### Computed shear modulus, Poisson's ratio, bulk modulus and Debye temperature across crystals that contain titanium

Collected here are the shear modulus, Poisson's ratio, bulk modulus and Debye temperature of 7 crystals that contain titanium, as obtained from vdW-DF-cx calculations in SIESTA 5.4.2.

```
crystal             shear modulus (GPa)  Poisson's ratio  bulk modulus (GPa)  elastic Debye temperature (K)
LiTiAlPd (F-43m)                     75           0.2437               121.4                         504.81
TiPbSO2 (P4/mmm)                     70           0.2745               131.0                         422.69
BaSrHfTiO6 (F-43m)                  113           0.2375               176.9                         564.60
TiO2 (I4_1/amd)                      58           0.3573               182.3                         573.54
HfTiO4 (I4_1md)                      98           0.3086               223.2                         552.05
TiN (rock salt)                     198           0.2219               290.2                         940.55
TiVN2 (P4/mmm)                      186           0.2489               307.9                         895.82
```

With 940.55 K, TiN shows the highest Debye temperature of the set, whereas TiPbSO2, at 422.69 K, shows the lowest Debye temperature. In most cases, a crystal with a higher bulk modulus also has a higher Debye temperature. Compared with LiTiAlPd, TiPbSO2 has the higher bulk modulus (131.0 GPa against 121.4 GPa). Even so, its Debye temperature is lower: 422.69 K against 504.81 K. Averaged over the 4 crystals that contain oxygen, the Debye temperature is 528.22 K. For the remaining crystals the mean is 780.39 K.